Calculations with r2SCAN, carried out in VASP, provide the minimum direct gap, basal-plane phonon-limited hole mobility at 300 K and lattice thermal conductivity at 300 K of the 9 crystals of three elements listed below. For the mobility, the bands were fitted to HSE06 in VASP, and the electron–phonon couplings come from a GGA in Quantum ESPRESSO.

| crystal | structure | minimum direct gap (eV) | basal-plane phonon-limited hole mobility at 300 K (cm²/(V s)) | lattice thermal conductivity at 300 K (W/(m K)) |
|---|---|---|---|---|
| Mg2SeS | R-3m | 3.4 | 48 | 6 |
| Sr2CaTe3 | P-3m1 | 2.9 | 50 | 6 |
| MgHfN2 | R-3m | 2.8 | 126 | 20 |
| Al2CO | I-42d | 2.7 | 22 | 42 |
| Hf2N2O | I4/mmm | 2.7 | 112 | 28 |
| Mg2TeSe | P3m1 | 2.4 | 50 | 12 |
| MgCdSe2 | P-4m2 | 2.0 | 30 | 8 |
| Al2CO | P-4m2 | 1.8 | 87 | 54 |
| Cd2TeSe | P-4m2 | 0.9 | 93 | 5 |

Of the crystals in the table, MgHfN2 has the highest basal-plane phonon-limited hole mobility at 300 K, at 126 cm²/(V s), and Al2CO (I-42d) has the lowest, at 22 cm²/(V s). The minimum direct gap and the basal-plane phonon-limited hole mobility at 300 K of these crystals do not appear to be related in any clear way.